## Point defects in crystals that contain silicon compared by distance to the site's neighbours, change in volume per atom and maximum gap near the Fermi level

For 15 point defects in crystals that contain silicon, the distance to the site's neighbours, change in volume per atom and maximum gap near the Fermi level listed here come from calculations with GFN1-xTB, carried out in tblite 0.8.0.

| crystal | crystal structure | defect | mean distance to neighbours (Å) | change in volume (%) | max. gap near the Fermi level (eV) |
|---|---|---|---|---|---|
| SiGe2 | F222 | 12.5% As, −1% biaxial strain in the (110) plane | 2.4549 | −0.46 | 0.21 |
| Si3Ge | R3m | Sb-doped, +1.5% biaxial strain in the (0001) plane, cell of 28 atoms | 2.6273 | 0.63 | 0.21 |
| Si5Ge3 | Cm | Bi-doped, cell of 32 atoms | 2.6869 | 1.34 | 0.24 |
| Si8GeSn | R3m | Bi-doped, cell of 40 atoms | 2.6553 | 0.31 | 0.27 |
| Si9Ge5 | R3m | 3.7% Sb | 2.6393 | 0.63 | 0.29 |
| Si5Ge6Sn | C2 | Sb-doped, cell of 48 atoms | 2.6691 | −0.03 | 0.31 |
| Si3Ge2 | R-3m | Sb-doped, cell of 30 atoms | 2.6669 | 0.71 | 0.32 |
| Si7Ge3 | Cm | Sb-doped, cell of 30 atoms | 2.6380 | 0.31 | 0.41 |
| GeSiC2 | R3m | In-doped, cell of 28 atoms | 2.2463 | 1.88 | 0.77 |
| Si3PbC4 | P3m1 | Ga-doped, cell of 32 atoms | 2.0732 | −1.74 | 1.38 |
| Si4SnC5 | P3m1 | P-doped, cell of 30 atoms | 2.2028 | 4.52 | 1.52 |
| SiC | Cmc2_1 | B-doped, +2% biaxial strain in the (11-20) plane, cell of 32 atoms | 2.0011 | 0.62 | 1.80 |
| Si5GeN8 | R-3m | Sn-doped, cell of 28 atoms | 2.0966 | 1.56 | 1.90 |
| Si5PbC6 | P3m1 | Ga-doped, cell of 36 atoms | 2.1310 | 0.86 | 2.13 |
| Si4PbC5 | I-4 | 5% N | 1.9748 | −0.36 | 2.23 |

In most cases, the crystals with the larger distance to the site's neighbours turn out to be the ones with the smaller maximum gap near the Fermi level. Not every crystal follows suit. Although Sb-doped Si3Ge2 exceeds SiGe2 with 12.5% As in distance to the site's neighbours, with 2.6669 Å against 2.4549 Å, its maximum gap near the Fermi level of 0.32 eV is larger than that of SiGe2 with 12.5% As, which is 0.21 eV. Taken as a group, the 10 crystals that contain germanium reach an average maximum gap near the Fermi level of 0.49 eV, whereas the rest average 1.81 eV.